The table below lists the density of states near the Fermi level and formation energy of 12 crystals that contain zinc, all calculated with PBE in CP2K 2026.2.

```
crystal            DOS within 0.2 eV of the Fermi level (states/eV per atom)  formation energy (eV/atom)
Nb3Zn4W3 (Amm2)                                                          0.4                      0.1993
ZnAlGa (P4mm)                                                            0.3                      0.0748
Ti2Zn (I4/mmm)                                                           1.0                     -0.1597
ZnRh2Ge3 (Fmm2)                                                          0.5                     -0.2667
ZnPbTe2 (R-3m)                                                           0.2                     -0.2692
NaZnSb (P4/nmm)                                                          0.1                     -0.3082
LaZn (CsCl type)                                                         1.0                     -0.3153
BaZn2Ga2 (P4/nmm)                                                        0.5                     -0.3391
Zn3Ga2Pt3 (Pm)                                                           0.3                     -0.4330
Sc2ZnPt (Heusler)                                                        0.6                     -0.8400
Zn3TeO2 (Imm2)                                                           0.1                     -0.9114
ZnCuSn2O6 (R3)                                                           0.4                     -1.1488
```

Of all the crystals in the table, Nb3Zn4W3 has the highest formation energy, 0.1993 eV/atom, and ZnCuSn2O6 the lowest, -1.1488 eV/atom. In this set of crystals, knowing the formation energy tells us little about the density of states near the Fermi level.